Listed below are 11 crystals of space group P3m1 that contain oxygen together with their band gaps, as calculated with WC using SIESTA 5.4.2. The structures were taken from an earlier relaxation with PBEsol. Unlike the other columns, the mean atomic mass is obtained from the formula rather than from the calculations. These calculations leave open whether every crystal listed can be made, and several exist only on paper.

<table>
<tr><th>crystal</th><th>band gap (eV)</th><th>mean atomic mass (u)</th></tr>
<tr><td>Mg2CdO3</td><td>0.3</td><td>34.8</td></tr>
<tr><td>LaYAl2O6</td><td>2.7</td><td>37.8</td></tr>
<tr><td>Zn5CuO6</td><td>0.0</td><td>40.5</td></tr>
<tr><td>LaYSc2O6</td><td>3.2</td><td>41.4</td></tr>
<tr><td>MgZn2CdO4</td><td>0.5</td><td>41.4</td></tr>
<tr><td>MgZn2SnO4</td><td>0.0</td><td>42.2</td></tr>
<tr><td>LaYGa2O6</td><td>1.2</td><td>46.3</td></tr>
<tr><td>CdCu2O3</td><td>0.0</td><td>47.9</td></tr>
<tr><td>LaYIn2O6</td><td>1.4</td><td>55.3</td></tr>
<tr><td>AlWCO</td><td>0.0</td><td>59.7</td></tr>
<tr><td>LaLuO3</td><td>3.7</td><td>72.4</td></tr>
</table>

Along LaYAl2O6 2.7 eV, LaYGa2O6 1.2 eV, LaYIn2O6 1.4 eV, where only one element changes down its group, the band gap follows no single direction. Knowing the band gap of a crystal in this table gives no clear indication of its mean atomic mass. Splitting the table by whether the crystals contain lanthanum gives a mean band gap of 2.4 eV for those 5 and 0.1 eV for the rest.